The data set covers 14 films with (11-20) faces. For each crystal it gives electron affinity and minimum direct gap, calculated with PBEsol using VASP. Geometries were taken from a PBE relaxation done beforehand.

```
crystal            crystal structure             film  electron affinity (eV)  minimum direct gap (eV)
KYS2(11-20)                     R-3m           10.1 Å                     2.5                      2.0
CaTiTeO2(11-20)                 P3m1            7.3 Å                     3.4                      1.0
B2SbAs(11-20)                   P3m1            3.6 Å                     4.3                      1.0
AlInAsP(11-20)                   R3m           12.4 Å                     4.1                      1.2
Si2GeSn(11-20)                   R3m  8.2 Å, H-capped                     3.5                      1.0
SnC(11-20)                  wurtzite  3.6 Å, H-capped                     1.9                      3.9
AlGa2SbAs2(11-20)               P3m1            4.2 Å                     3.8                      1.5
LiGaSe2(11-20)                   R3m           12.2 Å                     4.7                      0.9
CdZnS2(11-20)                    R3m            6.0 Å                     4.0                      2.0
CdSnTeSe(11-20)                  R3m            8.7 Å                     4.1                      1.2
Cd5Te2Se2S(11-20)                R3m            4.5 Å                     3.8                      1.9
SnPbO2(11-20)                    R3m            3.8 Å                     2.5                      2.1
SiC(11-20)                     P-6m2            7.7 Å                     4.4                      1.0
SiGe(11-20)                    P-3m1  7.9 Å, H-capped                     3.4                      1.6
```

The electron affinity ranges from 1.9 eV for SnC(11-20) to 4.7 eV for LiGaSe2(11-20). Crystals with a larger minimum direct gap mostly have a smaller electron affinity. CdZnS2(11-20) and CaTiTeO2(11-20) are one exception to this. The minimum direct gap of CdZnS2(11-20) is larger (2.0 eV against 1.0 eV). Its electron affinity is larger (4.0 eV against 3.4 eV).